**Band gaps of crystals of space group R3m: calculated values**

The following table holds the band gaps of 10 crystals of space group R3m. The values come from calculations in VASP 6.6.1 with HSE06. The structures used here come from a prior relaxation with r2SCAN+rVV10. The mean atomic mass requires no calculation. It is fixed by the formula.

```
crystal,band gap (eV),mean atomic mass (u)
Mo4TeS7,1.47,61.32
ScGe2BiS5,0.33,62.17
WS2,1.63,82.65
ScGe2BiSe5,0.36,88.23
GeTe,0.72,100.11
InGe2SbTe5,0.00,113.32
GeBi2Se4,0.46,115.21
ScGe2BiTe5,0.27,115.24
MoTe2,1.25,117.05
Ge2BiSbTe5,0.41,123.78
```

The band gap and the mean atomic mass appear unrelated in these data. For the 7 crystals that contain germanium, the mean band gap is 0.36 eV. The remaining entries average 1.45 eV. Of all entries, WS2 has the largest band gap (1.63 eV) and InGe2SbTe5 the smallest band gap (0.00 eV).

Some of these crystals exist only on paper. Calculations like these do not show which of them can be made.